# Calculated band gap, mean nearest-neighbour distance and formation energy of crystals that contain chlorine

We calculated the band gap, mean nearest-neighbour distance and formation energy of 14 crystals that contain chlorine with LDA, using GPAW, and collected the results in the table below. Mean atomic masses were taken from the formulas rather than calculated.

```
crystal     structure  mean atomic mass (u)  band gap (eV)  mean nearest-neighbour distance (Å)  formation energy (eV/atom)
Hg2PCl           P3m1                   117           0.00                               2.5118                     -0.1955
TaAsCl          P-6m2                    97           0.00                               2.5831                     -0.5870
Cs2CdHgCl6      Fm-3m                    79           0.35                               2.7720                     -1.5484
TaMoP2Cl2       P-6m2                    68           0.00                               2.4609                     -0.5968
Ag2ClF         P4/mmm                    68           0.00                               2.4631                     -0.6987
K4I2BrCl           Cm                    66           3.79                               3.1734                     -1.9066
KTlTeCl6         R-3m                    65           2.12                               2.7121                     -1.2070
K2WCl6          Fm-3m                    53           0.00                               2.5501                     -1.5550
Cu2ClF         P4/mmm                    45           0.00                               2.2136                     -0.6459
Mg2SnPCl3      P4/mmm                    44           0.00                               2.6668                     -1.1721
ZrTiCl2F2       P-3m1                    41           0.00                               2.1234                     -2.0950
Li6CdCl8        Fm-3m                    29           4.01                               2.5229                     -1.8659
LiAlPCl           R3m                    25           0.00                               2.2873                     -0.3333
CaLi6Cl8        Fm-3m                    24           5.99                               2.5428                     -2.1194
```

The formation energy mostly goes down as the band gap goes up. KTlTeCl6 and ZrTiCl2F2 go against this. KTlTeCl6 has the larger band gap (2.12 eV against 0.00 eV), yet its formation energy is higher (-1.2070 eV/atom against -2.0950 eV/atom). In the table, 4 crystals contain phosphorus. Their mean formation energy is -0.5744 eV/atom, compared with -1.4229 eV/atom for the rest. Measured band gaps are usually larger than those calculated with LDA.